### Crystals of space group I-4m2 that contain oxygen: lattice parameter c and formation energy

This table lists the lattice parameter c and formation energy of 6 crystals of space group I-4m2 that contain oxygen. We calculate all values with AM05 in Quantum ESPRESSO 7.5.

```json
[
  {"crystal": "TaAlO4", "c (Å)": 9.515, "formation energy (eV/atom)": -2.8067},
  {"crystal": "ScTaO4", "c (Å)": 10.233, "formation energy (eV/atom)": -3.1471},
  {"crystal": "YTaO4", "c (Å)": 11.038, "formation energy (eV/atom)": -3.1585},
  {"crystal": "MgZn2O3", "c (Å)": 13.544, "formation energy (eV/atom)": -1.7608},
  {"crystal": "CaZn2O3", "c (Å)": 13.725, "formation energy (eV/atom)": -1.7927},
  {"crystal": "Zn2CdO3", "c (Å)": 14.372, "formation energy (eV/atom)": -1.2052}
]
```

A larger lattice parameter c generally goes with a higher formation energy in this table. YTaO4 breaks the pattern relative to TaAlO4. Its lattice parameter c is larger (11.038 Å against 9.515 Å), while its formation energy is lower (-3.1585 eV/atom against -2.8067 eV/atom).

For the 3 crystals that contain tantalum, the formation energy averages -3.0374 eV/atom, compared with -1.5862 eV/atom for the rest. YTaO4 shows the lowest formation energy (-3.1585 eV/atom), while Zn2CdO3 shows the highest (-1.2052 eV/atom).